This table contains calculated mean nearest-neighbour distance, density and formation energy for 14 crystals of space group I-4m2. Method: PBE. Code: GPAW 26.7.0.

```
crystal     mean nearest-neighbour distance (Å)  density (g/cm³)  formation energy (eV/atom)
B8Bi3SbAs4                                 2.18            6.982                      0.4261
InSi                                       2.79            5.522                      0.4141
NaAgPdH4                                   1.87            4.908                     -0.0203
GeBi2Te4                                   3.06            6.978                     -0.0586
In2TlP3                                    2.59            5.409                     -0.1116
RbScH4                                     2.07            2.250                     -0.1223
SnBi2Te4                                   3.15            6.918                     -0.1356
KAlH4                                      1.83            1.205                     -0.1445
PbBi2Te4                                   3.14            7.279                     -0.1589
Ga2InAs3                                   2.54            5.150                     -0.2982
MgZn2Te3                                   2.70            4.802                     -0.5904
ScInGeSe4                                  2.73            5.273                     -0.7345
LuScAsP                                    2.72            6.458                     -1.4561
ZrTiO4                                     2.00            4.301                     -3.2144
```

Of the crystals listed, SnBi2Te4 has the largest mean nearest-neighbour distance (3.15 Å) and KAlH4 the smallest (1.83 Å). Crystals with a higher density tend to have a larger mean nearest-neighbour distance. An exception is B8Bi3SbAs4: its density is higher than that of ScInGeSe4 (6.982 g/cm³ against 5.273 g/cm³), yet its mean nearest-neighbour distance is smaller (2.18 Å against 2.73 Å). The mean nearest-neighbour distance shows no steady trend down the group: GeBi2Te4 3.06 Å, SnBi2Te4 3.15 Å, PbBi2Te4 3.14 Å. The density of B8Bi3SbAs4, 6.982 g/cm³, is close to that of SnBi2Te4, 6.918 g/cm³. Their mean nearest-neighbour distance differs markedly, 2.18 Å against 3.15 Å.